The following table contains the mean nearest-neighbour distance, minimum optical phonon frequency and density of 9 crystals that contain selenium. None of the values are measured. They were obtained from calculations with LDA in SIESTA. The mean atomic mass is not a result of the calculations. It follows directly from the chemical formula.

```
crystal,structure,mean atomic mass (u),mean nearest-neighbour distance (Å),min. optical phonon at Γ (cm⁻¹),density (g/cm³)
BiAsTeSe2,R3m,114,2.8188,58,7.15
Ni3Se2,R32,67,2.3374,160,7.70
ZrHfSe2S2,P-3m1,82,2.5894,33,6.14
Mg4Te2SeS,P-42m,58,2.5660,56,3.42
HfTaSe4,P2/m,113,2.5957,78,8.59
Zn2SeS,R3m,60,2.3386,57,4.89
ZrHfSe2S2,Pm,82,2.5522,67,6.22
Zr2TiSe6,R-3,78,2.5859,71,5.75
Cd4TeSe2S,P3m1,96,2.5929,21,5.70
```

A higher minimum optical phonon frequency usually goes together with a higher density in this table. A case that does not fit is that of Mg4Te2SeS and Cd4TeSe2S. The minimum optical phonon frequency is 56 cm⁻¹ for Mg4Te2SeS and 21 cm⁻¹ for Cd4TeSe2S, and the density is 3.42 g/cm³ and 5.70 g/cm³, so the crystal with the higher minimum optical phonon frequency here has the lower density. The minimum optical phonon frequency ranges from 21 cm⁻¹ for Cd4TeSe2S to 160 cm⁻¹ for Ni3Se2. The 5 crystals that contain sulfur have a mean minimum optical phonon frequency of 47 cm⁻¹, compared with 92 cm⁻¹ for the others.